On the minimum optical phonon frequency, volume per atom and maximum zone-centre phonon frequency without LO shift of crystals of space group Cmmm

Collected below are the minimum optical phonon frequency, volume per atom and maximum zone-centre phonon frequency without LO shift of 15 crystals of space group Cmmm, obtained from LDA calculations carried out with SIESTA.

| crystal | min. optical phonon at Γ (cm⁻¹) | volume per atom (Å³) | max. phonon at Γ, no LO shift (cm⁻¹) |
|---|---|---|---|
| NbMo | 197 | 16.062 | 257.0 |
| TiW | 164 | 15.278 | 249.4 |
| SrCu2O3 | 120 | 12.551 | 623.9 |
| Al4Co2PtRu | 120 | 12.179 | 447.4 |
| YIn3N4 | 114 | 12.846 | 572.6 |
| ZrSi | 108 | 17.245 | 334.9 |
| HfSi | 90 | 16.519 | 324.0 |
| AlW | 62 | 14.793 | 366.0 |
| GeSnO4 | 58 | 10.776 | 788.1 |
| SnPb3S4 | 47 | 24.959 | 248.1 |
| ReW2O9 | 30 | 13.276 | 1007.5 |
| GaIn3 | 21 | 23.111 | 127.2 |
| MgCdF4 | -39 | 12.666 | 507.7 |
| VSi | -60 | 12.357 | 439.5 |
| TaSi | -95 | 15.076 | 404.4 |

The largest volume per atom in the table, 24.959 Å³, belongs to SnPb3S4, whereas GeSnO4 has the smallest, 10.776 Å³. Crystals with a larger volume per atom tend to have a lower maximum zone-centre phonon frequency without LO shift. The tendency is not without exceptions. Thus ReW2O9 has a larger volume per atom than Al4Co2PtRu (13.276 Å³ against 12.179 Å³), yet its maximum zone-centre phonon frequency without LO shift is higher: 1007.5 cm⁻¹ compared with 447.4 cm⁻¹. Splitting the table, one finds a mean volume per atom of 12.201 Å³ among the 3 crystals that contain oxygen and of 16.091 Å³ among the others. When a phonon frequency in the table is negative, it stands for an imaginary frequency. The structure in question is then not stable in this form.